### Computed ionisation energy, electron affinity and band gap for a set of films that contain carbon

Each of the 19 films that contain carbon in this table has its ionisation energy, electron affinity and band gap from an HSE06@PBE calculation run in GPAW 26.7.0. The structures themselves come from an earlier relaxation with PBEsol.

| crystal | crystal structure | film | ionisation energy (eV) | electron affinity (eV) | band gap (eV) |
|---|---|---|---|---|---|
| CsCNO(010) | Pnma | 9.6 Å | 6.50 | 0.89 | 5.6 |
| RbC2N3(100) | Pbcm | 8.6 Å | 7.02 | 1.36 | 5.7 |
| NaC(110) | I4_1/acd | 11.9 Å | 5.87 | 1.45 | 4.4 |
| K4TeC4S3N4(010) | – | 13 Å, Te at the surface | 6.09 | 1.47 | 4.6 |
| Li4PC2N3(110) | Amm2 | 8.0 Å | 5.48 | 1.52 | 4.0 |
| SiCO4(110) | C222_1 | 4.4 Å | 9.98 | 1.56 | 8.4 |
| BaCSNCl(010) | P2_1/m | 4.6 Å | 7.19 | 1.82 | 5.4 |
| CaC2(010) | C2/c | 4.1 Å | 6.73 | 1.91 | 4.8 |
| Si2CN4(100) | Aea2 | 5.5 Å | 7.31 | 2.32 | 5.0 |
| SnC(110) | zinc blende | 10.7 Å, H-capped | 4.92 | 2.43 | 2.5 |
| BaP2C(10-10) | R-3m | 4.5 Å | 4.68 | 2.73 | 2.0 |
| SiC(110) | zinc blende | 9.2 Å, H-capped | 5.72 | 2.74 | 3.0 |
| LiHC2O2(010) | P-1 | 4.7 Å | 7.19 | 2.90 | 4.3 |
| Al2CS(11-20) | P3m1 | 3.4 Å | 5.84 | 3.11 | 2.7 |
| ZrSiC2(11-20) | P6_3mc | 5.0 Å | 4.13 | 3.30 | 0.8 |
| AlInTeC(11-20) | R3m | 3.9 Å | 5.51 | 3.36 | 2.2 |
| ZnSiCS(11-20) | R3m | 9.9 Å | 5.55 | 3.61 | 1.9 |
| Si5Ge2C3(100) | C2 | 15.3 Å | 4.94 | 4.07 | 0.9 |
| BC2N(110) | P222_1 | 10.2 Å | 5.99 | 4.76 | 1.2 |

Of all the crystals listed, SiCO4(110) has the largest band gap (8.4 eV) and ZrSiC2(11-20) the smallest band gap (0.8 eV). Crystals with a larger electron affinity tend to have a smaller band gap. BaCSNCl(010) and NaC(110) do not fit the pattern. The electron affinity of BaCSNCl(010), 1.82 eV, is larger than that of NaC(110), 1.45 eV, but its band gap is larger: 5.4 eV versus 4.4 eV. Si2CN4(100) and Li4PC2N3(110) break the pattern as well. At 2.32 eV, Si2CN4(100) has the larger electron affinity of the two, compared with 1.52 eV for Li4PC2N3(110), and its band gap is nevertheless larger, at 5.0 eV against 4.0 eV. Among the 3 crystals that contain oxygen, the mean band gap is 6.1 eV, compared with 3.2 eV among the others.